The table lists density of states near the Fermi level, distance to the site's neighbours, change in volume per atom and substitution energy for 13 silver-doped crystals, calculated with PBEsol in VASP.

```
crystal     crystal structure                      defect  DOS within 0.4 eV of the Fermi level (states/eV per atom)  mean distance to neighbours (Å)  change in volume (%)  substitution energy (eV)
Ti3In                P6_3/mmc  Ag-doped, cell of 24 atoms                                                        1.3                            2.896                −0.874                     1.166
Co                      Fd-3m  Ag-doped, cell of 24 atoms                                                        1.2                            2.762                 1.952                     0.680
SrIr2             cubic Laves  Ag-doped, cell of 24 atoms                                                        0.8                            2.805                 1.013                    −0.073
LiTlNi2              P6_3/mmc  Ag-doped, cell of 24 atoms                                                        0.7                            2.557                 1.508                     0.768
ZrTi2PtSi4                 Pm  Ag-doped, cell of 32 atoms                                                        0.6                            2.690                 1.809                     1.462
TaWMo2                Heusler  Ag-doped, cell of 32 atoms                                                        0.5                            2.787                 0.292                     2.190
CuPt                     R-3m  Ag-doped, cell of 32 atoms                                                        0.5                            2.686                 0.323                     0.707
Li7Mg                   P-6m2  Ag-doped, cell of 48 atoms                                                        0.4                            2.912                −2.017                    −0.252
Al5Cd2                 I4/mmm  Ag-doped, cell of 35 atoms                                                        0.4                            2.930                −0.991                    −0.327
Re2C                 P6_3/mmc  Ag-doped, cell of 24 atoms                                                        0.4                            2.292                 0.912                     4.460
Hf2CuAuSi4              P-4m2  Ag-doped, cell of 32 atoms                                                        0.4                            2.659                 1.185                     0.816
NiPtSi2                  P4mm  Ag-doped, cell of 32 atoms                                                        0.3                            2.567                 0.622                     2.326
MgGePb2N4                 I-4  Ag-doped, cell of 32 atoms                                                        0.3                            2.237                 0.843                     3.482
```

As the substitution energy rises, the distance to the site's neighbours mostly falls. Compared with Ag-doped LiTlNi2, Ag-doped TaWMo2 has the higher substitution energy (2.190 eV against 0.768 eV), yet its distance to the site's neighbours of 2.787 Å is larger than the 2.557 Å of Ag-doped LiTlNi2. The distance to the site's neighbours ranges from 2.237 Å for Ag-doped MgGePb2N4 to 2.930 Å for Ag-doped Al5Cd2.

Only neutral defects are considered, and atoms are exchanged with the pure elements.